Calculated values of formation energy and band gap for 15 crystals that contain indium follow. All runs used PBEsol in ABINIT.

```
crystal,formation energy (eV/atom),band gap (eV)
YScInN3 (Imm2),-1.24,1.118
Ga3InO6 (R-3),-1.82,2.051
GaInBiP (Cm),-0.05,0.000
GaIn (C2/m),0.06,0.000
GaIn2N3 (Cm),-0.18,0.178
GaInAsP (Pmm2),-0.25,0.248
Ga3InSb4 (P3m1),-0.08,0.000
Ga2InBi3 (P3m1),0.07,0.000
GaInB2N4 (P3m1),-0.25,0.595
In4TeSeS2 (Pm),-0.42,0.415
AlGaIn2N4 (Ama2),-0.49,0.834
GaIn3O6 (R3),-1.67,1.338
Al3Ga2InAs3P3 (Cm),-0.39,1.245
In2CuAgSe4 (I-4),-0.38,0.000
Ga2In4Sb3P3 (P3m1),-0.13,0.000
```

The band gap tends to be smaller where the formation energy is higher. Compare GaIn2N3 and In2CuAgSe4: the formation energy is -0.18 eV/atom against -0.38 eV/atom, the band gap 0.178 eV against 0.000 eV, so GaIn2N3 combines a higher formation energy with a band gap that is larger.